## Results for crystals of space group P3m1: birefringence, elastic constant C13, maximum zone-centre phonon frequency without LO shift and elastic constant C44

This table covers 6 crystals of space group P3m1. The birefringence, elastic constant C13, maximum zone-centre phonon frequency without LO shift and elastic constant C44 shown for each were computed with PBE, and the runs were done in VASP 6.6.1.

```
crystal,"birefringence, extraordinary less ordinary index",C13 (GPa),"max. phonon at Γ, no LO shift (cm⁻¹)",C44 (GPa)
SiC2,-0.05,66.9,1103.8,189
Si5SnC6,0.09,53.5,907.7,128
Ba2SrTi3O9,-0.12,30.7,755.8,29
ScAlGaN3,-0.04,81.7,684.9,106
LaLuSO2,-0.15,20.6,673.1,10
Mg3Se2S,0.00,31.3,349.8,15
```

As a rule, the elastic constant C44 is higher where the elastic constant C13 is higher, with some exceptions. One exception is ScAlGaN3, with an elastic constant C13 of 81.7 GPa and an elastic constant C44 of 106 GPa, compared with SiC2, with an elastic constant C13 of 66.9 GPa and an elastic constant C44 of 189 GPa. Its elastic constant C13 is higher, but its elastic constant C44 is lower. The elastic constant C13 is highest for ScAlGaN3, with 81.7 GPa, and lowest for LaLuSO2, with 20.6 GPa. Whether all of these crystals can actually be made is not something these calculations tell us. Some exist only on paper.